So we have 14 films that contain aluminium. For each, the table shows the density of states near the Fermi level and mean nearest-neighbour distance, calculated with PBEsol. The code was the unnamed code.

| crystal | crystal structure | film | DOS within 0.2 eV of the Fermi level (states/eV per atom) | mean nearest-neighbour distance (Å) |
|---|---|---|---|---|
| ThAl2(11-20) | P6/mmm | 4.4 Å | 1.5 | 2.814 |
| Ti5Al2Sb8(101) | – | 11 Å, Al at the surface | 0.6 | 2.761 |
| MgAl5(010) | C2/m | 8.8 Å | 0.4 | 2.758 |
| AlCuAg(100) | Imm2 | 6.0 Å | 0.3 | 2.529 |
| NbAl2Ni(100) | I-4m2 | 7.5 Å | 0.9 | 2.508 |
| Al2Ru(10-10) | CdI2 type | 9.9 Å | 0.6 | 2.494 |
| Ti2Al3Co3(11-20) | R3m | 6.9 Å | 1.0 | 2.461 |
| AlNiCu2(110) | F-43m | 10.1 Å | 0.5 | 2.430 |
| AlPd4Si3(001) | – | 12 Å, Al at the surface | 0.3 | 2.419 |
| AlCo(110) | CsCl type | 6.0 Å | 0.9 | 2.414 |
| AlGaNi4Re2(100) | C2/m | 7.1 Å | 1.3 | 2.407 |
| Al3CoNi2(10-10) | P-3m1 | 10.5 Å | 0.6 | 2.402 |
| Mn5Al3Co10Si2(110) | – | 10 Å, Si at the surface | 0.7 | 2.382 |
| Lu2AlGaB8(010) | Amm2 | 4.6 Å | 0.4 | 1.941 |

Compare the density of states near the Fermi level with the mean nearest-neighbour distance. There's no clear pattern in this table.